**Calculated minimum direct gaps of crystals of three elements**

PySCF 2.15.1 calculations with PBE+D3(BJ) provided the minimum direct gaps of the 7 crystals of three elements in the table. The structures used here had been relaxed previously with a separate method, PBEsol. Unlike the other columns, the mean atomic mass is obtained directly from the formula and not from the calculations.

| crystal | mean atomic mass (u) | minimum direct gap (eV) |
|---|---|---|
| CsPbI3 (cubic perovskite) | 144 | 1.1 |
| CsHgBr3 (P6_3mc) | 115 | 1.7 |
| Ba3SnS5 (I4/mcm) | 77 | 1.5 |
| Zn2SeS (R3m) | 60 | 1.5 |
| Cu3AgO2 (R-3m) | 55 | 0.8 |
| Al2B3As5 (R3m) | 46 | 0.7 |
| Si3SnC4 (P3m1) | 31 | 2.6 |

In this table the mean atomic mass and the minimum direct gap show no clear relation. Of the crystals listed, Si3SnC4 has the largest minimum direct gap (2.6 eV) and Al2B3As5 the smallest (0.7 eV).